## Calculated mean nearest-neighbour distance and density of crystals that contain arsenic

For 14 crystals that contain arsenic, the mean nearest-neighbour distance and density were calculated with PET-MAD-S 1.6 using UPET. The results are given below. The mean atomic mass in the table is taken from the chemical formula, not from the calculations.

```
crystal	structure	mean nearest-neighbour distance (Å)	mean atomic mass (u)	density (g/cm³)
B4SbAs2P	R3m	2.052	43.2	5.03
Ga4As3N	P3m1	2.260	64.7	5.43
In4SbAsN2	Pmm2	2.354	85.5	6.31
Ga6AsP5	P3m1	2.364	54.0	4.35
TiCdAsP	R3m	2.408	66.5	4.47
AlGaIn2As3P	R3m	2.489	72.8	4.84
Ba2Ti2Fe2As4O	I4/mmm	2.491	72.5	6.07
WMo4As4P	Cm	2.498	89.8	9.42
NaAsIN	R3m	2.535	59.7	5.02
TaNbAs2	P3m1	2.560	105.9	9.36
In6As5P	Pm	2.613	91.2	5.42
MgIn2SnAs4	Aem2	2.614	84.0	4.96
Ga3SbAs2	P2/m	2.682	80.1	6.50
Cs4Sb3As3	Cm	3.048	112.2	4.12
```

Cs4Sb3As3 shows the largest mean nearest-neighbour distance, 3.048 Å, while B4SbAs2P shows the smallest mean nearest-neighbour distance, 2.052 Å. The mean nearest-neighbour distance is mostly larger where the mean atomic mass is higher, though not in every case. In4SbAsN2 and NaAsIN run against this tendency: In4SbAsN2 has the higher mean atomic mass (85.5 u against 59.7 u), yet its mean nearest-neighbour distance is smaller (2.354 Å against 2.535 Å). Likewise, WMo4As4P has a higher mean atomic mass than Ga3SbAs2 (89.8 u and 80.1 u, respectively), while the mean nearest-neighbour distance of WMo4As4P (2.498 Å) is smaller than that of Ga3SbAs2 (2.682 Å).